Using UPET at the PET-OMat-S level, we calculated the Young's modulus, mean nearest-neighbour distance, bulk modulus and longitudinal speed of sound of 7 crystals that contain titanium. The values are listed below.

| crystal | Young's modulus (GPa) | mean nearest-neighbour distance (Å) | bulk modulus (GPa) | longitudinal speed of sound (km/s) |
|---|---|---|---|---|
| TiMoN (I4_1md) | 200.93 | 2.036 | 203.4 | 6.578 |
| HfTiCN (P4/mmm) | 422.36 | 2.200 | 243.4 | 7.098 |
| Zr2Hf2TiN5 (Immm) | 339.84 | 2.239 | 242.4 | 6.666 |
| Ti2NiSi6 (I4/mmm) | 207.35 | 2.452 | 127.8 | 7.852 |
| TiNbCo4 (R-3m) | 262.50 | 2.475 | 193.8 | 6.288 |
| Ti6NbCu4Mo (Pmmm) | 99.71 | 2.681 | 125.9 | 5.144 |
| TiTaAl6 (C2/m) | 202.78 | 2.711 | 118.0 | 6.710 |

On the whole, the bulk modulus is lower where the mean nearest-neighbour distance is larger. HfTiCN and TiMoN go against this tendency. The mean nearest-neighbour distance is larger for HfTiCN (2.200 Å) than for TiMoN (2.036 Å), whereas the bulk modulus of HfTiCN, 243.4 GPa, is higher than that of TiMoN, 203.4 GPa. At the top of the range for mean nearest-neighbour distance is TiTaAl6, with 2.711 Å. At the bottom is TiMoN, with 2.036 Å.